**Computed shear moduli for crystals that contain nickel**

Using the unnamed code with HSE06, the shear moduli were computed for 11 crystals that contain nickel. The table below summarises the results. Unlike the other columns, the mean atomic mass was taken from the formula rather than calculated.

```
crystal                shear modulus (GPa)  mean atomic mass (u)
NiB (Cmcm)                           123.2                  34.8
Al3Ni2Ru (P4/mmm)                    110.1                  49.9
VCrNi8 (P4/m)                         86.8                  57.2
TiNiGe (half-Heusler)                 95.0                  59.7
Zr3Al3NiCu2 (P-62m)                   77.0                  60.0
Nb2NiSi2 (Immm)                      139.0                  60.1
ZrTiNi2Ge2 (P-4m2)                    91.8                  67.0
InNi4Ge3 (Im-3m)                      18.2                  70.9
Ti2NiPtGe2 (P-4m2)                    81.3                  82.5
NiCuPdSb (Pmmm)                       42.0                  87.6
NiCuPd4Sn2 (Pmmm)                     53.2                  98.2
```

The table showed a tendency for the shear modulus to be lower in crystals where the mean atomic mass was higher. This tendency did not hold for Nb2NiSi2 and VCrNi8. Although Nb2NiSi2 had the higher mean atomic mass (60.1 u against 57.2 u), its shear modulus of 139.0 GPa was higher than the 86.8 GPa of VCrNi8. Another such case was found for ZrTiNi2Ge2 and Zr3Al3NiCu2. Of the two, ZrTiNi2Ge2 had the higher mean atomic mass, at 67.0 u compared with 60.0 u for Zr3Al3NiCu2, but its shear modulus was higher, at 91.8 GPa against 77.0 GPa. Averaged over the 3 crystals that contain copper, the shear modulus was 57.4 GPa, and over the remaining ones 93.2 GPa.